### Calculated effective hole mass and formation energy: crystals that contain aluminium

Calculated effective hole mass and formation energy are given here for 16 crystals that contain aluminium. The method is r2SCAN+D3(BJ), and the program is the unnamed code.

```
crystal	structure	hole mass (mₑ)	formation energy (eV/atom)
Na2Al3AgO6	C2/c	1.7	-2.5730
AlGa2BN4	Pmm2	1.5	-0.4153
LaAl2BiO6	P4/nbm	1.0	-2.9792
LaAl2BiO6	P4_2/mcm	1.0	-2.9799
Zn2AlAgSe2S2	Fmm2	0.9	-0.8652
Al2Se5	C2/m	0.8	-0.6744
Al2Cd2Se5	P-3m1	0.7	-0.8257
Al2InN3	Cmc2_1	0.7	-1.1591
Al2Ga3InN6	C2/m	0.5	-0.5427
AlGaInN3	Cc	0.5	-0.8306
Al3Ga2InP6	P31m	0.3	-0.5864
AlGa2In3P6	C2	0.2	-0.4543
AlGaIn4P6	Cm	0.2	-0.4300
AlGa2As3	P3m1	0.2	-0.4983
AlGa2In3As6	C2	0.1	-0.4146
AlGa2Sb3	P3m1	0.1	-0.2153
```

The table shows a tendency. As the effective hole mass grows, the formation energy mostly falls. Compare AlGa2BN4 with AlGaInN3. The effective hole mass of AlGa2BN4 is larger: 1.5 mₑ against 0.5 mₑ. The formation energy of AlGa2BN4 is higher: -0.4153 eV/atom against -0.8306 eV/atom. In the table, 3 crystals contain oxygen. Their mean formation energy is -2.8440 eV/atom, against -0.6086 eV/atom for the rest.

Whether these crystals can all be made is not shown by such calculations. Some are purely hypothetical.